# Calculated substitution energy and distance to the site's neighbours of bismuth-doped crystals

Here are the substitution energy and distance to the site's neighbours of 9 bismuth-doped crystals, as obtained from PET-OMat-S calculations with UPET 0.3.1.

| crystal | crystal structure | defect | substitution energy (eV) | mean distance to neighbours (Å) |
|---|---|---|---|---|
| ScTaGe2Te2 | P4mm | Bi-doped, cell of 24 atoms | 1.15 | 2.935 |
| MgZnO2 | R-3m | Bi-doped, cell of 32 atoms | 3.76 | 2.364 |
| SnSiO4 | P-42_1m | Bi-doped, cell of 24 atoms | 3.17 | 2.194 |
| GaAlSb2 | P-4m2 | Bi-doped, cell of 32 atoms | 0.47 | 2.760 |
| Al2Fe3Si3 | P-1 | Bi-doped, cell of 32 atoms | 3.95 | 2.698 |
| TiSi2 | Fddd | Bi-doped, cell of 36 atoms | 5.85 | 2.951 |
| ZrWN2 | P-6m2 | Bi-doped, cell of 32 atoms | 7.79 | 2.312 |
| SrSnN2 | P4/nmm | Bi-doped, cell of 32 atoms | 2.15 | 2.280 |
| CdSnO3 | R32 | Bi-doped, cell of 30 atoms | 2.00 | 2.283 |

For this set, knowing the distance to the site's neighbours tells you little about the substitution energy. Of all entries, Bi-doped TiSi2 has the largest distance to the site's neighbours (2.951 Å), while the distance to the site's neighbours of Bi-doped SnSiO4 is smallest (2.194 Å). All defects here are neutral. Their energies refer to atoms exchanged with the pure elements.